I calculated the maximum atomic spin moments of 15 crystals of space group I4_1/amd that contain oxygen with r2SCAN. The program used was VASP 6.6.1. The results are collected in the table. Before these calculations, all structures were relaxed with PBE+U. The mean atomic mass depends only on the chemical formula. It is therefore not a calculated property.

```
crystal,max. spin moment of an atom (μB),mean atomic mass (u)
MgCr2O4,2.86,27.47
Sc2Cr2O7,2.07,27.81
MgNi2O4,0.90,29.38
MnCr2O4,4.45,31.85
Zn2Co2OF6,2.74,34.42
Mn2Tc2O7,4.50,37.81
Cr2SbO5,3.13,38.22
Cr2Sn2O7,3.04,41.22
LaVO4,0.00,42.31
Fe2Sb2O7,3.70,42.47
Cd2Co2OF6,2.75,42.97
LuVO4,0.00,48.32
Lu2Cr2O7,2.10,51.45
Fe2HgO4,4.10,53.75
Mn2Re2O7,4.55,54.03
```

The mean atomic mass does not show a clear connection to the maximum atomic spin moment here.